This entry collects density of states near the Fermi level and mean nearest-neighbour distance of 18 crystals of three elements. We calculated everything with PBEsol, using VASP.

```
crystal,DOS within 0.2 eV of the Fermi level (states/eV per atom),mean nearest-neighbour distance (Å)
In2Ag3Au3 (Pmm2),0.26,2.86
Ag3Ir3Sb2 (P4mm),0.48,2.78
Al6CuW (P4/mmm),0.64,2.71
CuPd2Sn (Pmm2),0.41,2.71
Ta3Nb2Ru5 (P4/mmm),1.00,2.70
Zn3Au3As2 (Pmm2),0.33,2.60
SiGe4Pb3 (P3m1),0.16,2.57
InCu4Pd (F-43m),0.33,2.55
TiIrSi4 (Amm2),0.50,2.53
SrCo2As2 (I4/mmm),0.71,2.48
IrRuGe (P4/nmm),1.39,2.47
CoIrSi2 (P4/mmm),0.71,2.44
HfNbCl6 (Fm-3m),0.66,2.42
SnSO (P4/nmm),0.45,2.38
VAlS3 (R32),0.52,2.38
Ta2Nb3N5 (R-3m),0.44,2.18
CrPbO3 (cubic perovskite),0.59,2.07
MgCuO2 (P-6m2),0.45,2.01
```

IrRuGe comes out with the highest density of states near the Fermi level, 1.39 states/eV per atom. The lowest density of states near the Fermi level belongs to SiGe4Pb3, at 0.16 states/eV per atom. There is no obvious pattern linking mean nearest-neighbour distance to density of states near the Fermi level among these crystals.